# Computed values of formation energy, maximum zone-centre phonon frequency without LO shift and volume per atom for crystals that contain boron

The table below lists the formation energy, maximum zone-centre phonon frequency without LO shift and volume per atom of 13 crystals that contain boron, as I calculated them with PET-MAD-S 1.6 in UPET 0.3.1.

```
crystal     structure  formation energy (eV/atom)  max. phonon at Γ, no LO shift (cm⁻¹)  volume per atom (Å³)
Ga2BSb2As       I-4m2                       0.415                                386.20                19.482
TaGe2B            R3m                       0.275                                500.01                15.196
In2BSb2As          Pm                       0.091                                516.80                26.527
GaAg2BS4          I-4                      −0.513                                582.76                18.826
ScNbB2         Pmn2_1                      −0.766                                652.94                12.138
AlIn3B2P6          Cm                      −0.141                                661.28                19.640
Al3B2As2P3        R3m                      −0.308                                729.64                17.763
InBSbP           Pmm2                       0.125                                747.37                21.265
B2TeS2         I4_1md                      −0.247                                751.31                17.017
YScBN3           C2/m                      −1.446                               1210.43                10.804
AlGaB2N4         P3m1                      −0.851                               1224.83                 8.395
AlB4N5            R3m                      −1.166                               1248.43                 6.759
Li4BN2Cl       P4/mmm                      −1.026                               1711.26                17.256
```

- Of the crystals listed, Ga2BSb2As has the highest formation energy (0.415 eV/atom) and YScBN3 the lowest formation energy (−1.446 eV/atom).
- As a rule, the maximum zone-centre phonon frequency without LO shift falls as the formation energy rises in this table, though not in every case.
- I note InBSbP and GaAg2BS4 as one departure from the rule. The formation energy of InBSbP (0.125 eV/atom) is higher than that of GaAg2BS4 (−0.513 eV/atom), and still its maximum zone-centre phonon frequency without LO shift, 747.37 cm⁻¹, is higher than 582.76 cm⁻¹.
- The 4 crystals that contain nitrogen have a mean formation energy of −1.122 eV/atom, the others one of −0.119 eV/atom.